# Crystals that contain oxygen: computed birefringence, static permittivity and formation energy

The table lists birefringence, static permittivity and formation energy for 12 crystals that contain oxygen, calculated at the r2SCAN+D3(BJ)-ATM level with the unnamed code.

| crystal | birefringence, extraordinary less ordinary index | static relative permittivity | formation energy (eV/atom) |
|---|---|---|---|
| TiSnO4 (I-4m2) | -0.062 | 47.2 | -2.5442 |
| SrZrO3 (I4/mcm) | 0.028 | 42.3 | -3.6286 |
| YAlO3 (R-3c) | -0.046 | 37.9 | -3.6660 |
| KNbO3 (R3m) | -0.091 | 37.1 | -2.8088 |
| LiTaO3 (R3c) | 0.011 | 36.7 | -2.9697 |
| Sr2NbGaO6 (Fm-3m) | 0.000 | 33.1 | -3.0163 |
| Ba2TaAlO6 (Fm-3m) | 0.000 | 23.3 | -3.3448 |
| ZnGeO3 (R3c) | -0.026 | 17.7 | -1.7234 |
| SrCaTi2O6 (R3) | -0.216 | 16.9 | -3.4030 |
| Zn2SiSnO6 (R3) | -0.033 | 16.9 | -2.0278 |
| Y3AlO6 (R3) | -0.054 | 15.6 | -3.6613 |
| SiO2 (P3_221) | 0.009 | 4.5 | -3.0391 |

SrZrO3 has the highest birefringence in the table (0.028), and SrCaTi2O6 has the lowest birefringence (-0.216). In this set, birefringences and formation energies vary without any clear connection.